This page gives calculated mean nearest-neighbour distance and in-plane Young's modulus for 8 single layers. The calculations were done in GPAW at the WC level.

| crystal | mean nearest-neighbour distance (Å) | in-plane Young's modulus (N/m) |
|---|---|---|
| Tl2Se | 2.984 | 10.0 |
| Tl2S | 2.871 | 13.4 |
| In2SeS | 2.578 | 54.0 |
| Tl2O | 2.513 | 30.4 |
| MoSeS | 2.439 | 121.6 |
| ReSeS | 2.433 | 113.8 |
| Ga2SeS | 2.407 | 75.9 |
| Al2SeS | 2.383 | 76.1 |

The in-plane Young's modulus ranges from 10.0 N/m for Tl2Se up to 121.6 N/m for MoSeS. On the whole, the in-plane Young's modulus and the mean nearest-neighbour distance move in opposite directions: a higher in-plane Young's modulus tends to come with a smaller mean nearest-neighbour distance. MoSeS and Ga2SeS go the other way. Although the in-plane Young's modulus of MoSeS (121.6 N/m) is higher than that of Ga2SeS (75.9 N/m), the mean nearest-neighbour distance of MoSeS (2.439 Å) is larger than that of Ga2SeS (2.407 Å). The 3 crystals that contain thallium have a mean in-plane Young's modulus of 17.9 N/m, the others one of 88.3 N/m.